The following table gives substitution energy, change in volume per atom and distance to the site's neighbours for each of 8 silicon-doped crystals that contain aluminium, as calculated at the MACE-MPA-0 level in MACE.

| crystal | crystal structure | defect | substitution energy (eV) | change in volume (%) | mean distance to neighbours (Å) |
|---|---|---|---|---|---|
| ZrAl2 | P6_3/mmc | Si-doped, cell of 36 atoms | 0.17 | -0.608 | 2.661 |
| AlGa | R-3m | Si-doped, cell of 32 atoms | 0.57 | -0.309 | 2.888 |
| AlIn5Sb6 | Cm | Si-doped, cell of 24 atoms | 1.04 | -1.626 | 2.646 |
| Al2GaIn2P5 | R3m | Si-doped, cell of 30 atoms | 1.20 | 0.541 | 2.426 |
| AlIn3Sb2P2 | Cm | Si-doped, cell of 32 atoms | 1.34 | -0.218 | 2.458 |
| Al4Sb3P | Pmm2 | Si-doped, +2% biaxial strain in the (001) plane, cell of 32 atoms | 1.42 | 0.631 | 2.485 |
| Al2InAsP2 | P3m1 | Si-doped, cell of 24 atoms | 1.72 | 1.251 | 2.441 |
| Sc3AlN4 | Pm-3m | Si-doped, cell of 32 atoms | 7.18 | 3.877 | 2.407 |

Of all entries, Si-doped Sc3AlN4 shows the smallest distance to the site's neighbours, 2.407 Å, and Si-doped AlGa the largest, 2.888 Å. When the crystals are compared pairwise, the one with the larger distance to the site's neighbours mostly has the lower substitution energy. Against this trend, Si-doped Al4Sb3P has a larger distance to the site's neighbours than Si-doped Al2GaIn2P5 (2.485 Å versus 2.426 Å), and still the substitution energy of Si-doped Al4Sb3P is higher: 1.42 eV against 1.20 eV. Although Si-doped Al2GaIn2P5 and Si-doped Sc3AlN4 are very close in distance to the site's neighbours, at 2.426 Å and 2.407 Å, their values of the substitution energy, 1.20 eV and 7.18 eV, are clearly apart. The defects are treated as neutral. Atoms added or removed are exchanged with the pure elements, and the energies are given on that basis.